## Calculated minimum optical phonon frequency, volume per atom, maximum zone-centre phonon frequency without LO shift and Fermi velocity of crystals that contain silver

The minimum optical phonon frequency, volume per atom, maximum zone-centre phonon frequency without LO shift and Fermi velocity were calculated for 11 crystals that contain silver. The method is PBEsol. The program is VASP 6.6.1.

| crystal | structure | min. optical phonon at Γ (cm⁻¹) | volume per atom (Å³) | max. phonon at Γ, no LO shift (cm⁻¹) | mean Fermi velocity (×10⁵ m/s) |
|---|---|---|---|---|---|
| NbAgRu2 | Heusler | 148 | 15.1 | 202.9 | 3.314 |
| TiAl2Ag | I-4m2 | 156 | 16.0 | 322.3 | 3.787 |
| AgPt | P4/nmm | 82 | 15.7 | 189.3 | 4.047 |
| HfAg | P4/nmm | 121 | 18.7 | 166.1 | 4.785 |
| CuAgPdBi | F-43m | 95 | 17.5 | 131.5 | 7.905 |
| Al2CuAg | Heusler | 93 | 14.6 | 238.7 | 8.901 |
| InAg2Ge | Heusler | 70 | 18.9 | 115.5 | 9.388 |
| GaCu2Ag | P4/mmm | 119 | 13.5 | 199.3 | 10.587 |
| Al3Ag | R-3m | 86 | 16.3 | 316.2 | 10.985 |
| Ag3Bi | Cu3Au type | 68 | 19.7 | 127.0 | 11.020 |
| Ag2Au | CdI2 type | 58 | 16.7 | 165.2 | 13.071 |

The largest value of the Fermi velocity is 13.071 ×10⁵ m/s, for Ag2Au. The smallest is 3.314 ×10⁵ m/s, for NbAgRu2. Crystals with a higher minimum optical phonon frequency mostly have a lower Fermi velocity. Compare GaCu2Ag and AgPt. GaCu2Ag has a higher minimum optical phonon frequency, 119 cm⁻¹ against 82 cm⁻¹. Yet its Fermi velocity is higher, 10.587 ×10⁵ m/s against 4.047 ×10⁵ m/s.